For 18 point defects in crystals that contain nitrogen, the substitution energy and distance to the site's neighbours were calculated with PBEsol, using VASP 6.6.1. The results are collected in the following table.

| crystal | crystal structure | defect | substitution energy (eV) | mean distance to neighbours (Å) |
|---|---|---|---|---|
| Ta2NbN3 | P-62m | Sb-doped, cell of 36 atoms | 6.654 | 2.307 |
| AlN | wurtzite | Se-doped, +0.75% biaxial strain in the (0001) plane, cell of 36 atoms | 5.750 | 2.330 |
| InAlN2 | R3m | C-doped, cell of 28 atoms | 3.825 | 2.066 |
| Si3Ge3N8 | Cc | Sb-doped, cell of 28 atoms | 3.593 | 2.049 |
| GaAlN2 | P3m1 | P-doped, cell of 36 atoms | 3.433 | 2.212 |
| Sc5InN6 | P2/m | Al-doped, cell of 24 atoms | 2.140 | 2.166 |
| Sc2Ga2InN5 | R3m | Sn-doped, cell of 40 atoms | 1.716 | 2.198 |
| MgTiIn2N4 | P-6m2 | Cd-doped, cell of 32 atoms | 1.526 | 2.217 |
| HfTiCN | I-4m2 | V-doped, cell of 32 atoms | 1.516 | 2.204 |
| LiZnN | half-Heusler | Mg-doped, cell of 48 atoms | 1.253 | 2.102 |
| Nb2MoN3 | P-6m2 | C-doped, cell of 24 atoms | 0.595 | 2.194 |
| TaMoN2 | P3m1 | C-doped, cell of 32 atoms | 0.540 | 2.156 |
| Zr4Ru2N | Fd-3m | Hf-doped, cell of 28 atoms | −0.258 | 2.671 |
| Ga2PN | P3m1 | S-doped, cell of 32 atoms | −0.382 | 2.399 |
| TaNbN2 | Pmm2 | O-doped, cell of 32 atoms | −0.724 | 2.236 |
| W4MoN5 | P-6m2 | B-doped, cell of 40 atoms | −1.099 | 2.192 |
| Al6P5N | P31m | O-doped, cell of 36 atoms | −2.196 | 2.207 |
| MgSnN2 | P-6m2 | O-doped, cell of 32 atoms | −3.686 | 2.209 |

The values of the substitution energy spanned the range between O-doped MgSnN2, with −3.686 eV, and Sb-doped Ta2NbN3, with 6.654 eV. The substitution energy and the distance to the site's neighbours did not show any clear connection here. Each defect was neutral, and its energy was taken relative to the pure elements with which atoms were exchanged.